# Computed minimum direct gap and ionisation energy for a set of films that contain arsenic

Listed below are 7 films that contain arsenic with their minimum direct gap and ionisation energy, as obtained from PBEsol calculations in GPAW. Relaxed structures from r2SCAN served as input for the calculations reported here.

```
crystal	crystal structure	film	minimum direct gap (eV)	ionisation energy (eV)
Ga6As5P(010)	Cm	17.9 Å	1.0	4.9
TiRhAs(110)	half-Heusler	8.2 Å	0.2	4.2
Al2Ga2AsP3(010)	Cm	7.9 Å	1.5	5.4
BeSiAs2(110)	I-42d	7.5 Å	1.0	5.2
Ga2In2SbAs3(010)	Cm	4.2 Å	1.7	5.1
AlIn2As3(010)	Imm2	18.9 Å	0.7	4.9
AlGa3As3P(010)	Cm	7.9 Å	1.5	5.1
```

For most crystals in the table, a larger minimum direct gap is accompanied by a higher ionisation energy. An exception to this tendency is Ga2In2SbAs3(010): its minimum direct gap is larger than that of Al2Ga2AsP3(010) (1.7 eV against 1.5 eV), yet its ionisation energy is lower (5.1 eV against 5.4 eV). Of the crystals listed, 4 contain gallium. Their mean minimum direct gap is 1.4 eV, against 0.6 eV for the remaining entries.